### Crystals of space group Cm that contain selenium: band gap and formation energy

Below you'll find band gap and formation energy for 12 crystals of space group Cm that contain selenium. These are calculated values. I used VASP with PBEsol. The mean atomic mass follows from the formula alone. The calculations don't give it.

| crystal | band gap (eV) | mean atomic mass (u) | formation energy (eV/atom) |
|---|---|---|---|
| Sc2AlGaSe6 | 0.20 | 66.04 | -1.099 |
| Cd10Se9S | 0.50 | 93.34 | -0.561 |
| NbSn3Se2S6 | 0.00 | 66.61 | -0.506 |
| ZrSeS | 0.00 | 67.42 | -1.452 |
| Ca2Si2Te3Se3 | 0.00 | 75.60 | -0.610 |
| Zn3Hg3Te4Se2 | 0.00 | 122.19 | -0.289 |
| Zr4TeSe2S5 | 0.00 | 67.56 | -1.420 |
| Zr2Ti2SeS7 | 0.00 | 48.46 | -1.411 |
| PtSn3Se7S | 0.24 | 94.67 | -0.373 |
| In3SbTe3Se3 | 0.00 | 108.59 | -0.307 |
| GeSn3Te2Se2 | 0.00 | 105.24 | -0.288 |
| GaSb3Te4Se2 | 0.00 | 110.33 | -0.182 |

For formation energy, GaSb3Te4Se2 is at the top with -0.182 eV/atom. ZrSeS is at the bottom with -1.452 eV/atom. There is a rough trend. A higher formation energy mostly comes with a higher mean atomic mass. ZrSeS and Sc2AlGaSe6 are a counterexample. With -1.099 eV/atom against -1.452 eV/atom, Sc2AlGaSe6 has the higher formation energy. But its mean atomic mass is lower: 66.04 u, against 67.42 u for ZrSeS. The mean formation energy is -1.428 eV/atom for the 3 crystals that contain zirconium. For all others it is -0.468 eV/atom.